None of the values in this table are measured. The lattice parameter a, formation energy and density of these 15 crystals with the fluorite structure come from SevenNet-l3i5 calculations carried out in SevenNet. The mean atomic mass in the table is not a calculated result. It follows directly from the chemical formula.

```
crystal  a (Å)  mean atomic mass (u)  formation energy (eV/atom)  density (g/cm³)
TiH2      4.42                 16.63                       −0.49              3.8
HfSe2     6.58                112.14                       −1.03              7.8
RhMo2     5.99                 98.27                        0.56              9.1
RuSi2     5.69                 52.41                       −0.32              5.7
SrF2      5.86                 41.87                       −3.99              4.1
CO2       4.45                 14.67                        2.07              3.3
NiCu2     5.48                 61.93                        0.38              7.5
CaCl2     6.75                 36.99                       −2.39              2.4
TiF2      5.19                 28.62                       −2.78              4.1
SiO2      4.58                 20.03                       −1.53              4.1
SrH2      5.81                 29.88                       −0.55              3.0
NbAl2     6.30                 48.96                        0.47              3.9
SrCl2     7.04                 52.84                       −2.53              3.0
RuMo2     6.05                 97.66                        0.74              8.8
SnF2      5.89                 52.24                       −2.25              5.1
```

On the whole, mean atomic mass and lattice parameter a move in the same direction here. Crystals with a higher mean atomic mass mostly show a larger lattice parameter a. A counterexample is NiCu2, which has a higher mean atomic mass than CaCl2 (61.93 u against 36.99 u) and still a lattice parameter a that is smaller (5.48 Å against 6.75 Å).